The table below gives calculated values of the maximum shift of a host atom and defect formation energy for 14 point defects in crystals that contain tungsten. All calculations used rev-vdW-DF2 as implemented in VASP.

```
crystal,crystal structure,defect,max. shift of a host atom (Å),defect formation energy (eV)
W2Se3S,P3m1,"W-on-Se antisite (site 3 of 3), cell of 24 atoms",0.088,5.851
ZrWSeS3,P3m1,"W vacancy, cell of 23 atoms",0.212,5.457
WMoO4,P-6m2,"O vacancy (next to 3 Mo), +2% biaxial strain in the (0001) plane, cell of 23 atoms",0.055,4.684
WMoTe3Se,P3m1,"Mo-on-Te antisite (site 1 of 3), cell of 24 atoms",0.270,3.930
W3MoTe4Se4,P3m1,"Se vacancy (site 4 of 4), cell of 35 atoms",0.045,3.575
NbW3SeS7,P3m1,"S vacancy (site 3 of 7), cell of 35 atoms",0.039,3.571
W2Mo2Te5Se3,P3m1,"Se vacancy (site 3 of 3), cell of 35 atoms",0.150,3.465
W4Te3Se5,Pm,"Se vacancy (site 1 of 5), cell of 23 atoms",0.127,3.452
WMo3Te8,P-6m2,"Mo vacancy (site 2 of 2), cell of 35 atoms",0.078,3.442
WMoTeSe3,P3m1,"Se vacancy (site 5 of 6), cell of 35 atoms",0.080,3.336
WMoTeS3,P3m1,"W vacancy, cell of 23 atoms",0.326,3.081
WMoTe2S2,P-6m2,"Cu interstitial, cell of 25 atoms",0.111,1.527
WMo3Se7S,P3m1,"Cu interstitial, cell of 37 atoms",0.155,1.445
NbWTe4,P-6m2,"H interstitial, cell of 25 atoms",0.110,-0.891
```

Of all entries, the W vacancy in WMoTeS3 has the largest maximum shift of a host atom (0.326 Å) and the S vacancy in NbW3SeS7 the smallest (0.039 Å). In the present data, maximum shift of a host atom and defect formation energy vary largely independently of each other.